For 8 crystals of space group P4/m, we calculated the formation energy, mean nearest-neighbour distance and density of states near the Fermi level with PBEsol, using GPAW, and the results are collected in the table below. No calculation is needed for the mean atomic mass, which follows from the formula of each crystal.

| crystal | formation energy (eV/atom) | mean atomic mass (u) | mean nearest-neighbour distance (Å) | DOS within 0.2 eV of the Fermi level (states/eV per atom) |
|---|---|---|---|---|
| CaTiB4C4 | −0.233 | 17.9 | 1.71 | 0.133 |
| SrScB4C4 | −0.312 | 22.4 | 1.75 | 0.125 |
| LaYB4C4 | −0.470 | 31.9 | 1.77 | 0.192 |
| MnCr4FeB4 | −0.477 | 36.2 | 2.02 | 0.773 |
| MnFeMo4B4 | −0.505 | 53.8 | 2.12 | 0.480 |
| MnFeW4B4 | −0.450 | 88.9 | 2.13 | 0.444 |
| Li2NbVSe6 | −0.640 | 63.2 | 2.53 | 0.411 |
| Li2TaNbSe6 | −0.682 | 76.2 | 2.59 | 0.262 |

In general, the mean nearest-neighbour distance is larger where the mean atomic mass is higher, although the trend is not strict. An exception is MnFeW4B4: its mean atomic mass is higher than that of Li2NbVSe6 (88.9 u against 63.2 u), yet its mean nearest-neighbour distance is smaller (2.13 Å against 2.53 Å). The values of the mean nearest-neighbour distance span from 1.71 Å, found for CaTiB4C4, to 2.59 Å, found for Li2TaNbSe6.